Below are the gap between filled and empty levels and maximum atomic spin moment of 14 point defects in crystals that contain bromine, all computed with HSE06 using VASP. Before these calculations, the crystal structures had been relaxed with r2SCAN.

```
crystal      crystal structure                               defect  gap between filled and empty levels (eV)  max. spin moment of an atom (μB)
CdSbS2Br                  C2/m                               25% Se                                      1.20                              0.54
Mg4AsBr3Cl2              P-62m                             12.5% Cu                                      1.25                              0.37
Li6PBrO5                 F-43m         Br vacancy, cell of 51 atoms                                      1.41                              0.01
NiBr2                        –    Te-doped, sheet, cell of 36 atoms                                      0.83                              1.60
Mg2VBr6                  P-31m                             16.7% Se                                      1.65                              2.39
CsCdBr3       cubic perovskite                               25% Au                                      0.83                              0.37
CdBr2                        –    In-doped, sheet, cell of 36 atoms                                      1.00                              0.41
LaBr3                   P6_3/m         Br vacancy, cell of 23 atoms                                      0.97                              0.18
Na6BrClO2                Fm-3m         Br vacancy, cell of 39 atoms                                      0.48                              0.01
CaBr2                        –  Br vacancy, sheet, cell of 35 atoms                                      1.70                              0.09
CsVBr3                P6_3/mmc         Cs vacancy, cell of 29 atoms                                      0.12                              2.54
KZn2BBr2O3                 R32          B vacancy, cell of 35 atoms                                      1.07                              0.78
MnSbS2Br                  C2/m                               25% Cr                                      1.65                              4.56
Rb2SnBr3Cl3               Fmm2    Cl interstitial, cell of 37 atoms                                      1.62                              0.51
```

The gap between filled and empty levels ranges from 0.12 eV for the Cs vacancy in CsVBr3 to 1.70 eV for the Br vacancy in CaBr2. In this table, gap between filled and empty levels and maximum atomic spin moment show no clear relation.